Calculations with PBEsol in the unnamed plane-wave code gave the Fermi velocity and Drude plasma energy of 14 crystals of space group P4/mmm. The table below shows the results.

```
crystal	mean Fermi velocity (×10⁵ m/s)	Drude plasma energy (eV)
Nb2CN	8.34	8.49
Zn2CuPd	8.65	7.94
NbMo3	7.19	7.75
NbRh	6.21	7.71
ZnPt	11.41	7.46
ZrHfCO	7.67	6.91
MgNbPt2	6.05	5.53
TaAl	6.04	5.43
TiAg3	3.88	5.38
ZrTaGe2	4.58	4.33
Zr2TiIn	2.94	4.22
SrCuO2	6.71	4.13
AlCuPt2	6.10	4.10
Ti2CuRh	2.06	4.08
```

Among these crystals, the Fermi velocity is highest for ZnPt and lowest for Ti2CuRh. The values are 11.41 ×10⁵ m/s and 2.06 ×10⁵ m/s. The Fermi velocity and the Drude plasma energy tend to rise together. A higher Fermi velocity usually goes with a higher Drude plasma energy. SrCuO2 goes against this tendency when set beside TaAl. Its Fermi velocity is higher (6.71 ×10⁵ m/s against 6.04 ×10⁵ m/s). Its Drude plasma energy is lower (4.13 eV against 5.43 eV). The Fermi velocity of AlCuPt2, 6.10 ×10⁵ m/s, is higher than the 3.88 ×10⁵ m/s of TiAg3. Even so, the Drude plasma energy of AlCuPt2 is lower, at 4.10 eV compared with 5.38 eV for TiAg3. This is also an exception. The mean Fermi velocity is 2.96 ×10⁵ m/s for the 3 crystals that contain titanium. It is 7.18 ×10⁵ m/s for the rest. The Fermi velocity of NbRh and AlCuPt2 is nearly the same (6.21 ×10⁵ m/s and 6.10 ×10⁵ m/s). Their Drude plasma energy values, 7.71 eV and 4.10 eV, are clearly apart.